# Computed values of minimum direct gaps for crystals of space group R3m

The table below lists the minimum direct gaps of 12 crystals of space group R3m, as calculated with PBE in GPAW. Prior to these calculations, each crystal structure was relaxed with PBEsol. The column of mean atomic masses was derived from the formulas, not from the calculations.

```
crystal      minimum direct gap (eV)  mean atomic mass (u)
MgGeN2                           0.3                 31.24
Sn3CO8                           0.3                 41.34
AlGaSbP                          0.4                 62.36
CuAsSe2                          0.7                 74.10
Zn3CdSiSnO8                      1.2                 41.67
TiSiC2                           1.4                 24.99
NaBiSe2                          1.6                 97.48
Sb3AsS3                          1.9                 76.63
ScGaN2                           2.4                 35.67
HfSi2N4                          2.5                 41.53
CaHf2PbO6                        4.0                 70.03
Hf3GeO8                          4.5                 61.34
```

The mean atomic mass and the minimum direct gap appear to vary independently of each other in this set. If AlGaSbP is compared with Hf3GeO8, the values of mean atomic mass, 62.36 u and 61.34 u, are seen to be close, while those of minimum direct gap, 0.4 eV and 4.5 eV, are not. The 3 crystals that contain hafnium have a mean minimum direct gap of 3.7 eV, whereas the mean for the others is 1.1 eV.